For 11 crystals that contain arsenic, elastic constant C11, band gap and Young's modulus were calculated with r2SCAN+rVV10 in VASP, and the table gives the results. Mean atomic mass needs no calculation and is derived from the formula.

| crystal | structure | C11 (GPa) | band gap (eV) | Young's modulus (GPa) | mean atomic mass (u) |
|---|---|---|---|---|---|
| InAs | wurtzite | 101.0 | 0.17 | 73 | 94.87 |
| In3As2P | I-4m2 | 111.2 | 0.41 | 79 | 87.55 |
| InAs | Pa-3 | 100.0 | 0.00 | 80 | 94.87 |
| MoAsBr | R3m | 157.3 | 0.62 | 80 | 83.59 |
| In3AsP2 | P3m1 | 117.6 | 0.65 | 84 | 80.22 |
| In4AsP3 | P-43m | 95.3 | 0.81 | 84 | 78.39 |
| BAs | P-6m2 | 356.4 | 0.74 | 99 | 42.87 |
| In4AsN3 | P-43m | 142.8 | 0.00 | 106 | 72.03 |
| BAsO4 | I-4 | 124.3 | 5.32 | 108 | 24.95 |
| PbAs2O6 | P-31m | 297.4 | 2.91 | 165 | 50.34 |
| NiAs2O6 | P-31m | 421.0 | 2.62 | 258 | 33.84 |

Broadly, Young's modulus rises with elastic constant C11. The tendency fails for In3As2P and In4AsP3: elastic constant C11 111.2 GPa against 95.3 GPa, Young's modulus 79 GPa against 84 GPa. The crystal with the higher elastic constant C11, In3As2P, has the lower Young's modulus. Elastic constant C11 ranges from 95.3 GPa for In4AsP3 to 421.0 GPa for NiAs2O6. The elastic constant C11 averages 111.3 GPa among the 6 crystals that contain indium and 271.3 GPa among the rest.